This page collects the calculated band gaps of 9 crystals of space group C2/c, obtained with LDA in GPAW. The structures were relaxed beforehand with PBE, a different method. The mean atomic mass column is derived from the formula, not computed.

```
crystal    band gap (eV)  mean atomic mass (u)
TiSiGe               0.0                    50
Sc2Ge2O7             4.0                    32
KMnS2                0.0                    40
NiP2                 0.3                    40
NaBiO2               1.1                    66
NaGaSi2O6            3.9                    24
Ga2Ge2O7             2.4                    36
PtRu2                0.0                   132
PdP2                 0.3                    56
```

Band gap and mean atomic mass mostly run opposite: a larger band gap usually comes with a lower mean atomic mass. Compare NaBiO2 and KMnS2: the band gap of NaBiO2 is larger (1.1 eV against 0.0 eV), but its mean atomic mass is higher (66 u against 40 u). Crystals that contain oxygen (4 in the table) average 2.9 eV in band gap, the rest 0.1 eV.